A comparison of Fermi velocity, mean nearest-neighbour distance, maximum zone-centre phonon frequency without LO shift and minimum optical phonon frequency in crystals of space group P4/mmm that contain silver

For this report, 10 crystals of space group P4/mmm that contain silver were studied. Their Fermi velocity, mean nearest-neighbour distance, maximum zone-centre phonon frequency without LO shift and minimum optical phonon frequency, as calculated with PBEsol in GPAW, are shown in the table.

| crystal | mean Fermi velocity (×10⁵ m/s) | mean nearest-neighbour distance (Å) | max. phonon at Γ, no LO shift (cm⁻¹) | min. optical phonon at Γ (cm⁻¹) |
|---|---|---|---|---|
| AgRh3 | 3.95 | 2.6612 | 251.31 | 104.07 |
| NiAg3 | 5.37 | 2.6782 | 222.59 | 95.01 |
| AgRu | 3.73 | 2.6190 | 215.95 | 131.64 |
| LiLaAg2 | 5.25 | 3.0795 | 233.04 | -40.87 |
| TaCo2Ag | 4.21 | 2.5967 | 264.61 | 104.35 |
| AgMo | 5.89 | 2.6421 | 212.44 | 129.53 |
| Co2AgIr | 3.22 | 2.6165 | 244.67 | 107.15 |
| Zr2AgPt | 3.80 | 2.8790 | 199.72 | 63.30 |
| NbAg2Rh | 3.43 | 2.6427 | 220.48 | 86.86 |
| AgRu3 | 3.70 | 2.6421 | 207.26 | 113.36 |

Looking at the minimum optical phonon frequency, the two ends of the range are AgRu with 131.64 cm⁻¹ and LiLaAg2 with -40.87 cm⁻¹. When the crystals are compared, those with a larger mean nearest-neighbour distance usually show a lower minimum optical phonon frequency, though there may be exceptions. AgMo and TaCo2Ag go against this tendency. AgMo has the larger mean nearest-neighbour distance of the two (2.6421 Å against 2.5967 Å), but its minimum optical phonon frequency (129.53 cm⁻¹) is higher than that of TaCo2Ag (104.35 cm⁻¹).

A negative entry in the phonon table should be read as an imaginary frequency. Its presence tells us that this form of the structure is not stable.